### Crystals of four elements: longitudinal speed of sound, density, volume per atom and Poisson's ratio

Calculated longitudinal speed of sound, density, volume per atom and Poisson's ratio for 16 crystals of four elements. Method: SevenNet-l3i5+D3(BJ). Code: SevenNet.

```json
[
  {"crystal": "ZnCdC2O6 (R32)", "longitudinal speed of sound (km/s)": 5.849, "density (g/cm³)": 4.646, "volume per atom (Å³)": 10.6, "Poisson's ratio": 0.3420},
  {"crystal": "LaScTa2O8 (P2)", "longitudinal speed of sound (km/s)": 5.291, "density (g/cm³)": 7.245, "volume per atom (Å³)": 12.9, "Poisson's ratio": 0.3317},
  {"crystal": "Y2HfTiO7 (Imma)", "longitudinal speed of sound (km/s)": 7.033, "density (g/cm³)": 6.277, "volume per atom (Å³)": 12.4, "Poisson's ratio": 0.2853},
  {"crystal": "Li2CdGeSe4 (I-42m)", "longitudinal speed of sound (km/s)": 3.511, "density (g/cm³)": 4.464, "volume per atom (Å³)": 23.9, "Poisson's ratio": 0.3615},
  {"crystal": "Zn2GePbP4 (I-4)", "longitudinal speed of sound (km/s)": 4.386, "density (g/cm³)": 5.092, "volume per atom (Å³)": 21.8, "Poisson's ratio": 0.3442},
  {"crystal": "HfTi2Pb3O9 (Cm)", "longitudinal speed of sound (km/s)": 4.373, "density (g/cm³)": 8.697, "volume per atom (Å³)": 13.2, "Poisson's ratio": 0.3034},
  {"crystal": "Ba2ZrPbO6 (P4/mmm)", "longitudinal speed of sound (km/s)": 5.731, "density (g/cm³)": 7.110, "volume per atom (Å³)": 15.6, "Poisson's ratio": 0.2574},
  {"crystal": "K2AgAuO4 (P-1)", "longitudinal speed of sound (km/s)": 3.832, "density (g/cm³)": 5.942, "volume per atom (Å³)": 15.6, "Poisson's ratio": 0.2998},
  {"crystal": "MgZnSi2O6 (Pmc2_1)", "longitudinal speed of sound (km/s)": 9.433, "density (g/cm³)": 4.829, "volume per atom (Å³)": 8.3, "Poisson's ratio": 0.2828},
  {"crystal": "AlGaIn2Sb4 (Cm)", "longitudinal speed of sound (km/s)": 3.447, "density (g/cm³)": 5.326, "volume per atom (Å³)": 31.7, "Poisson's ratio": 0.3507},
  {"crystal": "GaIn5Sb3As3 (Cm)", "longitudinal speed of sound (km/s)": 3.522, "density (g/cm³)": 5.574, "volume per atom (Å³)": 30.6, "Poisson's ratio": 0.3469},
  {"crystal": "Sr2ZrTiO6 (Amm2)", "longitudinal speed of sound (km/s)": 6.057, "density (g/cm³)": 5.037, "volume per atom (Å³)": 13.5, "Poisson's ratio": 0.3715},
  {"crystal": "Ca4Hf3SnO12 (P-1)", "longitudinal speed of sound (km/s)": 6.484, "density (g/cm³)": 6.601, "volume per atom (Å³)": 12.7, "Poisson's ratio": 0.2680},
  {"crystal": "ZrHf2Si3O12 (P1)", "longitudinal speed of sound (km/s)": 3.784, "density (g/cm³)": 4.013, "volume per atom (Å³)": 16.7, "Poisson's ratio": 0.3299},
  {"crystal": "YAl2InO6 (Imm2)", "longitudinal speed of sound (km/s)": 7.446, "density (g/cm³)": 5.779, "volume per atom (Å³)": 10.2, "Poisson's ratio": 0.2821},
  {"crystal": "Bi2Sb4Te8Se (Cm)", "longitudinal speed of sound (km/s)": 2.908, "density (g/cm³)": 7.029, "volume per atom (Å³)": 31.6, "Poisson's ratio": 0.3116}
]
```

For longitudinal speed of sound, MgZnSi2O6 is at the top with 9.433 km/s and Bi2Sb4Te8Se at the bottom with 2.908 km/s. Most crystals here follow one pattern. The higher the longitudinal speed of sound, the smaller the volume per atom. A few break it. Ba2ZrPbO6 and HfTi2Pb3O9 go against this. Longitudinal speed of sound: 5.731 km/s for Ba2ZrPbO6, 4.373 km/s for HfTi2Pb3O9. Volume per atom: 15.6 Å³ for Ba2ZrPbO6, 13.2 Å³ for HfTi2Pb3O9. So Ba2ZrPbO6 has the higher longitudinal speed of sound but the larger volume per atom.